# The estimated Vickers hardness and volume per atom of crystals of three elements

This table lists the estimated Vickers hardness and volume per atom of 6 crystals of three elements. All values were calculated with PBEsol+D3(BJ) in VASP.

```
crystal	estimated Vickers hardness (GPa)	volume per atom (Å³)
Al4AsP3 (P-43m)	6.7	20.54
Al4As3P (Amm2)	6.2	21.71
Al4As3P (P-43m)	6.2	21.70
Ga4SbAs3 (P-43m)	6.1	23.36
Al4SbAs3 (P-43m)	5.5	23.77
In4SbAs3 (P-43m)	3.5	28.88
```

Start with the extremes. Al4AsP3 has the highest estimated Vickers hardness in the table, at 6.7 GPa. In4SbAs3 has the lowest, at 3.5 GPa. A rough rule holds in this set. A higher estimated Vickers hardness tends to come with a smaller volume per atom. Treat it as a tendency only. Now follow one group of the periodic table: Al4SbAs3 5.5 GPa, Ga4SbAs3 6.1 GPa, In4SbAs3 3.5 GPa. Only one element changes, moving down the group. The estimated Vickers hardness does not rise or fall all the way. Split the table in two. The 3 crystals that contain phosphorus have a mean estimated Vickers hardness of 6.4 GPa. The others have a mean of 5.0 GPa.